# Crystals with the wurtzite structure: minimum direct gaps

For 13 crystals with the wurtzite structure, I give the minimum direct gaps below. These are calculated values, obtained with PBE0 as implemented in PySCF. I used structures that had already been relaxed with PBEsol. The mean atomic mass is not a calculated result. It follows directly from the formula.

```
crystal  mean atomic mass (u)  minimum direct gap (eV)
BAs                     42.87                     3.76
BN                      12.41                    10.70
AlSb                    74.37                     2.26
SiC                     20.05                     5.86
HgS                    116.33                     0.82
CuCl                    49.50                     2.45
ZnS                     48.72                     3.97
AgI                    117.39                     2.72
BP                      20.89                     4.39
ZnSe                    72.18                     2.99
InSb                   118.29                     0.86
BSb                     66.28                     2.85
InP                     72.90                     2.03
```

Crystals with a higher mean atomic mass mostly have a smaller minimum direct gap, though not in every case. Compare AgI with InP: AgI has the higher mean atomic mass (117.39 u versus 72.90 u), but a minimum direct gap (2.72 eV) that is larger than that of InP (2.03 eV). Mean minimum direct gap: 5.42 eV for the 4 crystals that contain boron, 2.66 eV for all others. The largest minimum direct gap in the table belongs to BN, at 10.70 eV, and the smallest to HgS, at 0.82 eV.